## Films that contain oxygen: electron affinity and ionisation energy

Below are 10 films that contain oxygen. For each, the table gives electron affinity and ionisation energy, calculated with PBEsol in SIESTA. The geometry was not relaxed here. That step used LDA beforehand.

```
crystal           crystal structure                    film  electron affinity (eV)  ionisation energy (eV)
Li3AlFeCoO6(010)                  –  8 Å, Fe at the surface                    4.22                     4.3
ZrSiO4(110)                I4_1/amd                   7.0 Å                    3.42                     7.7
Li3CrAlCoO6(010)                  –  8 Å, Cr at the surface                    3.50                     3.5
TaNbO5(100)                  Pmn2_1                   9.5 Å                    3.96                     5.9
Au4S3O3(100)                     C2                  12.9 Å                    5.58                     5.8
KScO2(11-20)                   R-3m                   7.9 Å                    0.36                     3.5
HfSiO4(110)                I4_1/amd                   9.2 Å                    3.22                     7.8
Al2O3(001)                     C2/m                  16.3 Å                    3.71                     6.7
LaTaO4(001)                  P2_1/c                   7.6 Å                    1.59                     5.6
TiO2(110)                  P4_2/mnm                  12.9 Å                    5.20                     7.2
```

Ionisation energy and electron affinity do not follow each other in any clear way in this set. The 3 crystals that contain aluminium have a mean ionisation energy of 4.8 eV. The others average 6.2 eV.